# Band gap and density across crystals that contain zinc

This table brings together 10 crystals that contain zinc and reports their band gap and density, which we compute with LDA in CP2K 2026.2.

```
crystal,band gap (eV),density (g/cm³)
Zn5Al3 (F222),0.00,5.83
Zn6As3P (R-3m),0.00,5.71
Ca3ZnO4 (Pm-3m),1.15,4.20
Mg2Zn2SeS3 (P3m1),1.65,3.46
ZnSnAs2 (R3m),0.00,5.72
Zn2HgSn (F-43m),0.00,9.51
Zn2SeS (I-42d),1.60,4.97
Zn4SO3 (P-43m),0.36,5.43
ZnSn (Pbca),0.00,6.94
Zn2Sn2SbP3 (C2),0.40,5.15
```

Crystals with a larger band gap tend to have a lower density. One exception involves Zn2SeS and Ca3ZnO4. Although Zn2SeS has the larger band gap, with 1.60 eV against 1.15 eV, its density of 4.97 g/cm³ is higher than that of Ca3ZnO4, 4.20 g/cm³. The 3 crystals that contain sulfur have a mean band gap of 1.20 eV, the others one of 0.22 eV.